The values of formation energy and lattice parameter c in the table come from PBE calculations in VASP 6.6.1 on 8 crystals of space group Fddd that contain boron.

```
crystal  formation energy (eV/atom)   c (Å)
TbV2B2                        -0.14   9.353
CaCo2B2                       -0.36  10.000
NdMn2B2                       -0.22   9.634
CaNi2B2                       -0.27   9.661
PrCr2B2                       -0.01   9.364
RuB2                          -0.13   8.145
LaFe2B2                       -0.32   9.967
DyV2B2                        -0.14   9.335
```

Of all entries, CaCo2B2 has the largest lattice parameter c, at 10.000 Å, and RuB2 has the smallest, at 8.145 Å. Where the formation energy is higher, the lattice parameter c is usually smaller. PrCr2B2 and DyV2B2 run against this tendency: PrCr2B2 has the higher formation energy of the two (-0.01 eV/atom against -0.14 eV/atom), yet its lattice parameter c, 9.364 Å, is larger than that of DyV2B2, 9.335 Å.